Listed below are the transverse speed of sound, bulk modulus and Poisson's ratio of 12 crystals of space group P-4m2, as calculated with SevenNet-0 in SevenNet.

| crystal | transverse speed of sound (km/s) | bulk modulus (GPa) | Poisson's ratio |
|---|---|---|---|
| Si3Ge | 3.630 | 82.00 | 0.287 |
| AlInP2 | 2.929 | 71.13 | 0.310 |
| Al2AsP | 3.461 | 82.69 | 0.310 |
| B2AsP | 3.800 | 145.11 | 0.320 |
| Ga2SbAs | 1.858 | 45.52 | 0.325 |
| Al2SbAs | 2.362 | 56.06 | 0.327 |
| MgZnO2 | 3.225 | 120.56 | 0.342 |
| YGaN2 | 2.608 | 111.11 | 0.359 |
| NbSiC2 | 3.204 | 161.24 | 0.360 |
| Th2BiPTe2 | 1.524 | 70.88 | 0.363 |
| Hg2SeS | 1.139 | 44.45 | 0.400 |
| ZrHf3Se8 | 1.532 | 96.76 | 0.415 |

Across the table, a higher transverse speed of sound mostly coincides with a lower Poisson's ratio. Counter to the trend, NbSiC2 shows a Poisson's ratio of 0.360, which is higher than the 0.325 found for Ga2SbAs, even though NbSiC2 has the higher transverse speed of sound (3.204 km/s against 1.858 km/s). The highest transverse speed of sound in the table is found for B2AsP (3.800 km/s), and the lowest transverse speed of sound for Hg2SeS (1.139 km/s).